What follows is a table of mean nearest-neighbour distance and minimum direct gap for 9 sheets that contain sulfur, all of it calculated with PBE+D3(BJ) in GPAW 26.7.0.

| crystal | form | mean nearest-neighbour distance (Å) | minimum direct gap (eV) |
|---|---|---|---|
| Al2SeS | turned 180°, Se over S | 2.3851 | 2.509 |
| Pd3P2S8 | single layer | 2.1165 | 1.823 |
| W3TeS5 | single layer | 2.4442 | 1.802 |
| Ga2SeS | turned 180°, S over Ga | 2.4193 | 1.748 |
| GaInSeS | parallel, S over a hollow | 2.5081 | 1.313 |
| NbReWS6 | 2 layers | 2.4015 | 1.307 |
| WSeS | turned 180°, S over a hollow | 2.4539 | 1.177 |
| SbAsTe2S | 2 layers | 2.8247 | 0.700 |
| Bi2Se2S | turned 180°, Se over Bi | 2.8735 | 0.599 |

The minimum direct gap and the mean nearest-neighbour distance largely move against each other: the larger the one, the smaller the other, as a rule. The tendency does not hold for W3TeS5 compared with NbReWS6. Although the minimum direct gap of W3TeS5 is larger (1.802 eV against 1.307 eV), its mean nearest-neighbour distance, 2.4442 Å, is larger than the 2.4015 Å of NbReWS6. The minimum direct gaps range from 0.599 eV for Bi2Se2S up to 2.509 eV for Al2SeS.